## Net spin moment per atom and ionisation energy for a set of films that contain sodium

For 10 films that contain sodium, the net spin moment per atom and ionisation energy were calculated with PBEsol in VASP, and the results are collected in the table.

```
crystal          crystal structure    film  net moment per atom (μB)  ionisation energy (eV)
NaGdSeS(11-20)                 R3m   8.1 Å                      1.75                    4.80
NaCrS2(11-20)                P-3m1   7.0 Å                      0.75                    4.10
NaCoF4(010)                   Cmmm  14.2 Å                      0.67                    7.38
Cs2NaFeF6(110)               Fm-3m   6.1 Å                      0.50                    5.73
NaPrS2(11-20)                 R-3m   4.1 Å                      0.50                    3.55
Na2LiNi3O6(001)                P-1   6.2 Å                      0.25                    3.47
NaNiO2(100)                   C2/m   5.0 Å                      0.25                    6.47
Na2CuF4(010)                P2_1/c  13.8 Å                      0.14                    5.29
Na2CeYSe4(010)                C2/m   4.2 Å                      0.12                    3.30
NaMoF6(001)                  Fm-3m   4.2 Å                      0.12                    5.22
```

Taking the 3 crystals that contain sulfur as a group, their mean net spin moment per atom is 1.00 μB. The remaining crystals average 0.29 μB. The ionisation energy does not follow the net spin moment per atom in any clear way for these crystals.